**Point defects in crystals that contain calcium and their calculated distance to the site's neighbours, change in volume per atom and maximum gap near the Fermi level**

For 10 point defects in crystals that contain calcium, the table gives the distance to the site's neighbours, change in volume per atom and maximum gap near the Fermi level. These are calculated values, obtained with PBE in CP2K.

```
crystal    crystal structure                                                                defect  mean distance to neighbours (Å)  change in volume (%)  max. gap near the Fermi level (eV)
Ca3SbAs                 Pmm2                       5.56% La, −1% biaxial strain in the (001) plane                            3.339                 0.126                               0.574
CsCaYTe3                Cmcm                                            Bi-doped, cell of 36 atoms                            3.245                 0.578                               1.025
Ca4Te3Se               Pm-3m                                            Pb-doped, cell of 32 atoms                            3.209                 0.723                               1.795
CaSnO3      cubic perovskite                                            Sr-doped, cell of 40 atoms                            2.915                 0.455                               0.847
Ca2AsCl                 P3m1  Sc-doped, +1.5% biaxial strain in the (0001) plane, cell of 36 atoms                            2.866                -0.549                               1.688
SrCaH4                P4/mmm                                                               6.25% O                            2.694                -0.008                               0.919
SrCaTi2O6              I-42m                                                              16.7% Cl                            2.573                18.620                               2.208
Sr2CaO3                P-3m1                     8.33% N, −2.4% biaxial strain in the (0001) plane                            2.541                 0.747                               2.397
Ca4P2O                  Fmmm    F-doped, +1.5% biaxial strain in the (110) plane, cell of 35 atoms                            2.310                 0.311                               1.384
CaF2                  I4/mmm     Lu-doped, +1% biaxial strain in the (001) plane, cell of 24 atoms                            2.289                 0.985                               6.533
```

On the whole, the maximum gap near the Fermi level is larger where the change in volume per atom is larger, although this is a tendency and not a strict rule. Sr-doped CaSnO3 and Sc-doped Ca2AsCl go against the tendency. Although the change in volume per atom of Sr-doped CaSnO3 is larger (0.455 % versus -0.549 %), its maximum gap near the Fermi level is smaller than that of Sc-doped Ca2AsCl (0.847 eV versus 1.688 eV).